**Defect formation energy and gap between filled and empty levels of point defects in crystals that contain sulfur**

For 9 point defects in crystals that contain sulfur I ran PBEsol calculations in Quantum ESPRESSO 7.5 to get the defect formation energy and gap between filled and empty levels. The values are in the table.

| crystal | crystal structure | defect | defect formation energy (eV) | gap between filled and empty levels (eV) |
|---|---|---|---|---|
| Ag2S | Cmcm | Ag interstitial, −1% biaxial strain in the (001) plane, cell of 25 atoms | 0.803 | 0.000 |
| Zn3SeS2 | R3m | Zn vacancy (site 1 of 6), cell of 35 atoms | 3.773 | 0.000 |
| Pb5TeS4 | I4/m | Te-on-S antisite, cell of 30 atoms | 0.530 | 0.164 |
| MgZn2Cd2S5 | R3m | Zn-on-Cd antisite (site 2 of 2), cell of 30 atoms | -0.450 | 1.529 |
| Pb2TeS | R-3m | Te-on-Pb antisite, cell of 28 atoms | 1.897 | 0.029 |
| SiS2 | I-42d | Si-on-S antisite, cell of 24 atoms | 2.469 | 0.580 |
| SnSO | P2_13 | Cu interstitial, cell of 25 atoms | 1.170 | 0.000 |
| ZnS | Imm2 | S vacancy, +0.75% biaxial strain in the (110) plane, cell of 31 atoms | 2.165 | 2.167 |
| Cd6Te3Se2S | P3m1 | Se-on-Te antisite (site 3 of 3), cell of 36 atoms | -0.458 | 0.059 |

I find no clear relation between the gap between filled and empty levels and the defect formation energy in this table. The 3 crystals that contain zinc have a mean gap between filled and empty levels of 1.232 eV, the others one of 0.139 eV. For the record: neutral defects only, and energies relative to the pure elements for any atoms exchanged.